The table lists the band gaps of 10 crystals of space group R3, which we calculate with r2SCAN in VASP. The calculations start from structures relaxed with LDA. Only the mean atomic mass derives from the formula itself, not from the calculations.

```
crystal     band gap (eV)  mean atomic mass (u)
Si3Ge3N8             3.79                  29.6
HfTiMn2O6            1.19                  43.2
LaScTiAlO6           0.00                  35.5
Fe3RuSn4             0.00                  92.9
AlGa2InO6            3.62                  37.7
Ni4Si3Ge             0.00                  49.0
Fe3RuSi4             0.24                  47.6
ScAlGaInO6           4.15                  35.2
Mg2GeSnO6            4.11                  33.6
CoGeBi2O6            0.00                  64.6
```

The mean atomic mass mostly decreases as the band gap increases: a larger band gap usually comes with a lower mean atomic mass. The tendency does not hold for Fe3RuSi4 and LaScTiAlO6. With a band gap of 0.24 eV, Fe3RuSi4 exceeds LaScTiAlO6 (0.00 eV) in this respect, but its mean atomic mass of 47.6 u is higher than that of LaScTiAlO6, which is 35.5 u.